The table below lists outward shift of the neighbours and defect formation energy for 8 carbon vacancies, calculated with PBEsol in the unnamed code.

| crystal | crystal structure | defect | mean outward shift of neighbours (Å) | defect formation energy (eV) |
|---|---|---|---|---|
| TaNb2C3 | P2/m | C vacancy (site 2 of 4), cell of 23 atoms | 0.06 | 0.264 |
| Nb2Si3C5 | Imm2 | C vacancy (site 2 of 3), cell of 29 atoms | -0.15 | 0.359 |
| ZrTa4C5 | R-3m | C vacancy (site 2 of 3), cell of 39 atoms | 0.05 | 1.087 |
| Ta2WMoC4 | Amm2 | C vacancy (next to 2 Mo, 3 Ta and 1 W), cell of 23 atoms | 0.04 | 1.419 |
| TaNbCN | Pmm2 | C vacancy, cell of 31 atoms | 0.04 | 1.669 |
| ZrHfCN | R3m | C vacancy, cell of 27 atoms | 0.09 | 1.694 |
| Zr2InC | P6_3/mmc | C vacancy, cell of 31 atoms | 0.07 | 3.230 |
| SiC | P6_3mc | C vacancy (site 1 of 2), cell of 31 atoms | 0.03 | 4.038 |

There is no clear link between outward shift of the neighbours and defect formation energy in this set.